Calculated ionisation energy, minimum direct gap and electron affinity for sheets that contain sulfur

The table below gives the ionisation energy, minimum direct gap and electron affinity of 8 sheets that contain sulfur, as calculated with SCAN in VASP. Before these calculations, the structures were relaxed with r2SCAN+D3(BJ).

```
crystal             form  ionisation energy (eV)  minimum direct gap (eV)  electron affinity (eV)
Bi2Sb2Te5S  single layer                    5.17                      1.0                     4.4
Sb2S2O          2 layers                    5.46                      1.9                     3.6
WS2         single layer                    5.92                      1.9                     4.0
W2MoS6      single layer                    6.02                      1.8                     4.2
In2SeS          2 layers                    6.07                      1.6                     4.5
HfPt2S6         2 layers                    6.35                      1.7                     4.7
Bi2S3       single layer                    6.62                      1.7                     5.3
Zr2PtSnS8       2 layers                    6.78                      1.4                     5.4
```

A tendency can be seen for the electron affinity to be smaller where the minimum direct gap is larger. This does not hold for Bi2S3 and Bi2Sb2Te5S. The minimum direct gap of Bi2S3 is larger (1.7 eV against 1.0 eV), but its electron affinity is larger, at 5.3 eV against 4.4 eV.